Computed values of density and minimum optical phonon frequency: crystals of two elements

Calculations with SevenNet-l3i5 in SevenNet 0.13.0 gave the density and minimum optical phonon frequency shown here for 14 crystals of two elements.

```
crystal,structure,density (g/cm³),min. optical phonon at Γ (cm⁻¹)
Al2Mo,Cmmm,5.442,107.8
Al2Co,Cmmm,4.870,-96.0
TiMo,Cmmm,7.418,108.0
PtSi,P2_13,12.529,41.0
ZrO2,fluorite,5.995,212.3
Ti3Ni2,P-3m1,5.552,119.0
SrB6,Pm-3m,3.419,172.7
NaPt2,cubic Laves,12.548,62.1
AcH2,fluorite,7.380,703.7
NiCu2,fluorite,7.481,169.7
HfS2,I4_1/amd,5.604,50.6
Ni3Au,R-3m,11.767,63.7
Na3As,P6_3/mmc,2.348,58.1
VPb3,Pm-3n,10.312,-32.5
```

No clear relation between minimum optical phonon frequency and density is seen in this table.

The table reports imaginary phonon frequencies as negative values. Any such value shows that the structure is not stable in its present form.